Calculated effective hole mass and effective electron mass of crystals of space group P3m1

What follows is a table of effective hole mass and effective electron mass for 11 crystals of space group P3m1, computed with PySCF 2.15.1 at the LDA level. The crystal structures used here had already been relaxed with PBE+D3(BJ) before these calculations were run. The column with the mean atomic mass is taken from the formula of each crystal rather than from the calculations.

| crystal | mean atomic mass (u) | hole mass (mₑ) | electron mass (mₑ) |
|---|---|---|---|
| SiGeN2 | 32.18 | 0.53 | 0.5 |
| Al4Se3S | 47.11 | 0.42 | 0.7 |
| Ga3InS4 | 56.53 | 0.31 | 0.2 |
| Al3GaTe2SeS | 64.61 | 0.28 | 0.4 |
| Mo4Se3S5 | 65.08 | 0.90 | 0.6 |
| AlGa3Te2SeS | 75.30 | 0.31 | 0.2 |
| Mo4Se7S | 80.72 | 1.01 | 0.6 |
| WMoTeS3 | 83.93 | 0.76 | 0.6 |
| Sn3Se5S | 87.01 | 0.51 | 0.3 |
| W2Mo2Se5S3 | 87.55 | 0.88 | 0.6 |
| W2Mo2TeSe7 | 103.33 | 1.06 | 0.7 |

The effective electron masses and effective hole masses in the table broadly rise together, so that a crystal with a larger effective electron mass usually also has a larger effective hole mass. One departure from this trend is Al4Se3S: its effective electron mass of 0.7 mₑ is larger than that of Mo4Se3S5 (0.6 mₑ), yet its effective hole mass, 0.42 mₑ, is smaller than the 0.90 mₑ of Mo4Se3S5. The mean effective hole mass is 0.92 mₑ among the 5 crystals that contain molybdenum and 0.39 mₑ among the rest.